**Mean nearest-neighbour distance, surface energy and density of states near the Fermi level of films that contain nickel**

For 7 films that contain nickel we calculated mean nearest-neighbour distance, surface energy and density of states near the Fermi level with vdW-DF-C09, using SIESTA, and collected the results in the table.

| crystal | crystal structure | film | mean nearest-neighbour distance (Å) | surface energy (J/m²) | DOS within 0.2 eV of the Fermi level (states/eV per atom) |
|---|---|---|---|---|---|
| Ga4Ni3(001) | C2/m | 9.3 Å | 2.3916 | 1.56 | 0.53 |
| In2Ni3Bi2(001) | C2/m | 15.4 Å | 2.6096 | 1.13 | 0.63 |
| BaNi2P2(100) | I4/mmm | 7.9 Å | 2.4105 | 1.27 | 0.85 |
| Ni2Cu5(100) | C2/m | 4.1 Å | 2.4284 | 2.66 | 0.87 |
| InNi2Sn(110) | Heusler | 9.0 Å | 2.6484 | 1.08 | 0.57 |
| Ni2Pt(100) | Immm | 6.7 Å | 2.4693 | 2.99 | 1.67 |
| NiS(10-10) | NiAs type | 11.8 Å | 2.3173 | 1.02 | 0.71 |

Sorting the crystals by mean nearest-neighbour distance leaves the surface energies without a clear trend. Of all entries, InNi2Sn(110) has the largest mean nearest-neighbour distance (2.6484 Å) and NiS(10-10) the smallest mean nearest-neighbour distance (2.3173 Å).